### The formation energy, density and refractive index of crystals that contain oxygen

Below you will find 11 crystals that contain oxygen. Their formation energy, density and refractive index were calculated with PBEsol, and the unnamed code was the program used. The column with the mean atomic mass is worked out from the formula and is not an output of the calculations.

| crystal | formation energy (eV/atom) | mean atomic mass (u) | density (g/cm³) | long-wavelength refractive index |
|---|---|---|---|---|
| MgSc2GeO6 (P2_1/c) | -2.889 | 28.28 | 4.7 | 2.145 |
| CaTiO3 (R3c) | -3.245 | 27.19 | 4.0 | 2.403 |
| Na4SeSO8 (F222) | -1.644 | 23.64 | 2.9 | 1.547 |
| Ag2H6SeSO10 (P1) | -0.927 | 24.64 | 3.6 | 1.717 |
| LuYO3 (Cm) | -3.568 | 62.37 | 7.9 | 2.119 |
| BaSrZr2O6 (Imm2) | -3.370 | 50.34 | 5.9 | 2.193 |
| NaLiNb2O6 (C2/c) | -2.557 | 31.17 | 4.0 | 1.990 |
| YAlO3 (R-3c) | -3.398 | 32.78 | 5.4 | 2.070 |
| HfO2 (Pca2_1) | -3.546 | 70.16 | 10.6 | 2.265 |
| CuCNO (P6_3mc) | -0.090 | 26.39 | 3.7 | 2.063 |
| LuTaO4 (P2/c) | -3.293 | 69.99 | 9.9 | 2.193 |

Next, compare density and refractive index. In this table, a higher density usually goes along with a higher refractive index. Not every pair follows it. Compare LuYO3 and CaTiO3: the density of LuYO3 is 7.9 g/cm³, that of CaTiO3 is 4.0 g/cm³, but for the refractive index we find 2.119 for LuYO3 and 2.403 for CaTiO3, so the refractive index of LuYO3 is lower. A quick scan shows that the refractive index ranges from 1.547 for Na4SeSO8 up to 2.403 for CaTiO3.